The table holds calculated volume per atom, density and minimum optical phonon frequency of 9 crystals of space group I-4m2. Method: PET-OMat-S. Program: UPET 0.3.1.

| crystal | volume per atom (Å³) | density (g/cm³) | min. optical phonon at Γ (cm⁻¹) |
|---|---|---|---|
| ZrPtRuSi2 | 15.842 | 9.298 | 87 |
| ZrPdRuSi2 | 15.746 | 7.485 | 101 |
| Hg3Te2Se | 34.830 | 7.437 | 25 |
| Hg3SeS2 | 28.224 | 7.304 | 24 |
| Mg2VBiN4 | 11.547 | 6.553 | -376 |
| Zn2HgTe2Se | 29.724 | 6.197 | 28 |
| AlIn2Sb2P | 30.878 | 4.760 | 46 |
| Al2Ga2InP5 | 21.904 | 3.511 | 66 |
| AlGa2P3 | 20.872 | 3.439 | 96 |

The density is highest for ZrPtRuSi2 (9.298 g/cm³) and lowest for AlGa2P3 (3.439 g/cm³). Sorting by density gives no clear order in the volume per atom. The density follows from two numbers: the mean atomic mass and the volume per atom. Divide the first, in u, by the second, in Å³. Multiply by 1.6605. The result is in g/cm³. Negative entries in the phonon table are imaginary frequencies. They mean the structure cannot remain stable in the form used here.